The following values of shear modulus and bulk modulus were obtained from SevenNet-0 calculations in SevenNet 0.13.0 for 13 crystals of space group Pm.

| crystal | shear modulus (GPa) | bulk modulus (GPa) |
|---|---|---|
| Ga3In3Sb3As2P | 16.11 | 42 |
| Ga3In3Sb3AsP2 | 17.12 | 44 |
| CaMg7O2F12 | 42.27 | 80 |
| CaZnCd2O4 | 20.82 | 88 |
| Al4CoNiPt2 | 28.90 | 121 |
| PdIrSiGe | 30.01 | 140 |
| Ti2TaPd3SiGe2 | 29.55 | 149 |
| Mg6ZnCd3O10 | 61.69 | 149 |
| Hf2TiTaSi4 | 61.75 | 157 |
| GdY3Ga4O12 | 71.15 | 170 |
| Y2Sc6AlInN10 | 90.79 | 194 |
| Ta3AgW4 | 38.69 | 243 |
| Co3Ni3Pt2 | 79.81 | 262 |

The highest shear modulus in the table belongs to Y2Sc6AlInN10, at 90.79 GPa, and the lowest to Ga3In3Sb3As2P, at 16.11 GPa. In most cases, the crystals with a higher shear modulus are also those with a higher bulk modulus. One exception concerns CaMg7O2F12 and Ti2TaPd3SiGe2. The shear modulus is higher for CaMg7O2F12 (42.27 GPa) than for Ti2TaPd3SiGe2 (29.55 GPa), while the bulk modulus of CaMg7O2F12, at 80 GPa, is lower than that of Ti2TaPd3SiGe2, at 149 GPa.